**Table of band gap and interlayer binding energy for sheets that contain sulfur**

Below are the band gap and interlayer binding energy for 7 sheets that contain sulfur. All values were calculated with LDA using VASP.

```json
[
  {"crystal": "SnS2", "form": "parallel, S over S", "band gap (eV)": 1.4, "binding energy of the two layers (J/m²)": 0.0656},
  {"crystal": "WS2", "form": "parallel, S over S", "band gap (eV)": 1.7, "binding energy of the two layers (J/m²)": 0.0766},
  {"crystal": "GaInS2", "form": "turned 180°, S over a hollow", "band gap (eV)": 1.4, "binding energy of the two layers (J/m²)": 0.1445},
  {"crystal": "WSeS", "form": "turned 180°, S over a hollow", "band gap (eV)": 1.1, "binding energy of the two layers (J/m²)": 0.1540},
  {"crystal": "ZrS2", "form": "parallel, S over a deeper S", "band gap (eV)": 0.8, "binding energy of the two layers (J/m²)": 0.2100},
  {"crystal": "ZrSeS", "form": "parallel, Se over Se", "band gap (eV)": 0.4, "binding energy of the two layers (J/m²)": 0.2203},
  {"crystal": "NbSeS", "form": "turned 180°, Se over a hollow", "band gap (eV)": 0.0, "binding energy of the two layers (J/m²)": 0.3396}
]
```

In most cases, a crystal with a larger band gap has a lower interlayer binding energy. WS2 goes against this tendency. Its band gap is larger than that of SnS2 (1.7 eV against 1.4 eV), yet its interlayer binding energy, 0.0766 J/m², is higher than the 0.0656 J/m² of SnS2. A mean interlayer binding energy of 0.2380 J/m² is found for the 3 crystals that contain selenium, and one of 0.1242 J/m² for the others.